### A comparison of mean nearest-neighbour distance, band gap and density for crystals that contain oxygen

In the following table I have gathered the mean nearest-neighbour distance, band gap and density of 15 crystals that contain oxygen, which were obtained from PBEsol calculations carried out in VASP. The mean atomic mass is included for comparison, and it is obtained from the chemical formula rather than from the calculations.

| crystal | structure | mean atomic mass (u) | mean nearest-neighbour distance (Å) | band gap (eV) | density (g/cm³) |
|---|---|---|---|---|---|
| CO2 | P2_1/c | 15 | 1.37 | 6.206 | 3.27 |
| AlHO2 | R3m | 15 | 1.36 | 5.803 | 3.21 |
| LiMg2O4 | Imma | 17 | 1.98 | 0.000 | 2.93 |
| Ti4GeSnO12 | C2 | 32 | 1.80 | 3.542 | 2.99 |
| KZr2FeO6 | P4/mmm | 37 | 2.19 | 0.000 | 4.61 |
| Ga2O3 | P3_121 | 37 | 1.81 | 1.681 | 4.68 |
| Ca2LaRuO6 | R-3 | 42 | 2.07 | 0.323 | 5.00 |
| Sb2O5 | Cmmm | 46 | 1.95 | 0.000 | 5.55 |
| HfNb2O6 | P4_2/mnm | 51 | 2.01 | 0.000 | 7.12 |
| Li2Ta4O11 | R-3c | 54 | 1.97 | 3.454 | 7.43 |
| La3ScO6 | P3m1 | 56 | 2.29 | 3.372 | 6.29 |
| HfW2GeO8 | Immm | 62 | 1.95 | 0.000 | 9.44 |
| ZnSn5O6 | P-3m1 | 63 | 2.42 | 0.000 | 7.11 |
| CdSnO2 | I4mm | 66 | 2.17 | 0.651 | 6.07 |
| ZrTeO | I-4m2 | 78 | 2.37 | 0.000 | 6.03 |

Crystals with a higher mean atomic mass tend to have a higher density as well, although this is a general tendency and not a strict rule. Not all crystals fit this pattern, as the case of ZrTeO and Li2Ta4O11 shows: the mean atomic mass of ZrTeO is higher (78 u against 54 u), while its density is lower (6.03 g/cm³ against 7.43 g/cm³). It may seem surprising that ZrTeO is less dense than Li2Ta4O11 even though its atoms are heavier. The explanation is that each atom of ZrTeO occupies 21.538 Å³, against 12.012 Å³ for Li2Ta4O11, and since density is mean atomic mass over volume per atom, the extra space more than makes up for the heavier atoms.